For 18 films that contain silicon, surface energy and work function were calculated with PBEsol using GPAW 26.7.0. The results are given below.

| crystal | crystal structure | film | surface energy (J/m²) | work function (eV) |
|---|---|---|---|---|
| Fe2Si(001) | I4/mmm | 17.6 Å | 3.1 | 4.675 |
| LuOs2Si2(100) | I4/mmm | 8.2 Å | 2.7 | 4.677 |
| CoRuSi2(100) | P2_1 | 13.7 Å | 2.7 | 4.522 |
| HfTiSi2(010) | Pmc2_1 | 10.2 Å | 2.6 | 3.992 |
| TiNbSi2Ge2(100) | C2 | 6.4 Å | 1.9 | 4.291 |
| Ni2SiGe(100) | Pmn2_1 | 10.1 Å | 1.9 | 4.798 |
| NiPdSi2(001) | P2_1/m | 5.8 Å | 1.9 | 4.617 |
| Co2NiSi6(100) | Immm | 5.6 Å | 1.9 | 4.957 |
| Ti2SiGe(11-20) | P-6m2 | 7.0 Å | 1.7 | 3.471 |
| YAgSi(10-10) | P-62m | 18.0 Å | 1.7 | 2.969 |
| Mn2CdSi(110) | P4/mmm | 7.7 Å | 1.5 | 4.502 |
| MoSiSn(0001) | P3_212 | 7.0 Å | 1.5 | 4.346 |
| SiGeC(11-20) | P3m1 | 4.9 Å | 1.3 | 4.897 |
| Pt2SiGe(010) | P2_1/m | 3.6 Å | 1.2 | 4.829 |
| Si3C(11-20) | P3m1 | 5.1 Å | 1.0 | 5.143 |
| SrSi2(001) | P4_332 | 9.7 Å | 1.0 | 3.602 |
| CoPtSiGe(100) | P2_1 | 4.8 Å | 1.0 | 4.855 |
| SrScSi2Sn2(010) | Amm2 | 8.5 Å | 0.6 | 3.572 |

Of all entries, Si3C(11-20) has the largest work function, 5.143 eV, and YAgSi(10-10) the smallest, 2.969 eV. Work function and surface energy do not follow each other in any evident way here.